### Calculated outward shift of the neighbours, defect formation energy and maximum shift of a host atom of point defects in crystals that contain magnesium

Calculations with PET-OMat-S in UPET provided the outward shift of the neighbours, defect formation energy and maximum shift of a host atom of the 16 point defects in crystals that contain magnesium listed here.

```
crystal     crystal structure                                                                      defect  mean outward shift of neighbours (Å)  defect formation energy (eV)  max. shift of a host atom (Å)
Mg3CdO4                 Pm-3m                                         Mg-on-Cd antisite, cell of 32 atoms                                 -0.12                        -4.392                            0.1
Mg2Zn3SeS4                R3m                                          S-on-Se antisite, cell of 40 atoms                                 -0.09                        -0.461                            0.1
Mg2AlIn                  P2/m           Al-on-Mg antisite (next to 4 Al, 2 In and 6 Mg), cell of 32 atoms                                 -0.03                         0.232                            0.1
YMgAuPb                 I-4m2  Mg-on-Pb antisite, −1% biaxial strain in the (001) plane, cell of 32 atoms                                 -0.01                         0.246                            0.2
BaMg2                P6_3/mmc                                  Mg vacancy (6-fold site), cell of 35 atoms                                  0.02                         0.545                            0.0
MgCd2AsP                 P3m1                   Cd vacancy (next to 3 As, 3 Cd and 1 P), cell of 29 atoms                                 -0.16                         0.862                            0.3
Mg3HfNi8                  R3m                                  Ni vacancy (site 2 of 4), cell of 35 atoms                                 -0.02                         1.496                            0.0
MgSe                 wurtzite                                                Se vacancy, cell of 35 atoms                                 -0.28                         1.510                            0.4
MgO                 rock salt                                                 O vacancy, cell of 53 atoms                                  0.00                         1.599                            0.0
MgBC                    P-6m2                                                 B vacancy, cell of 35 atoms                                  0.18                         1.619                            0.3
MgCd3HgTe5               Imm2                           Te-on-Cd antisite (site 2 of 3), cell of 30 atoms                                  0.17                         1.994                            0.3
Mg6AgAu                P4/mmm                                                Au vacancy, cell of 31 atoms                                  0.06                         2.177                            0.1
MgPtO2                   R-3m                                                Pt vacancy, cell of 27 atoms                                  0.07                         3.494                            0.2
MgSiN2                 Pna2_1                                   N vacancy (site 2 of 2), cell of 31 atoms                                 -0.02                         4.416                            0.1
Mg8SeS7                  P3m1                                  Mg vacancy (site 7 of 8), cell of 47 atoms                                  0.10                         5.461                            0.1
MgCu2O4                I4_1/a                                                Mg vacancy, cell of 27 atoms                                  0.15                         8.218                            0.2
```

Crystals with a higher defect formation energy mostly have a larger outward shift of the neighbours as well. The tendency fails for the Se vacancy in MgSe and the Al-on-Mg antisite in Mg2AlIn. Although the Se vacancy in MgSe has the higher defect formation energy, 1.510 eV against 0.232 eV, its outward shift of the neighbours of -0.28 Å is smaller than the -0.03 Å of the Al-on-Mg antisite in Mg2AlIn. In this set, the Mg-on-Cd antisite in Mg3CdO4 has the lowest defect formation energy, -4.392 eV, and the Mg vacancy in MgCu2O4 the highest, 8.218 eV. The defects carry no charge, and the pure elements serve as the reservoir for exchanged atoms in the energies.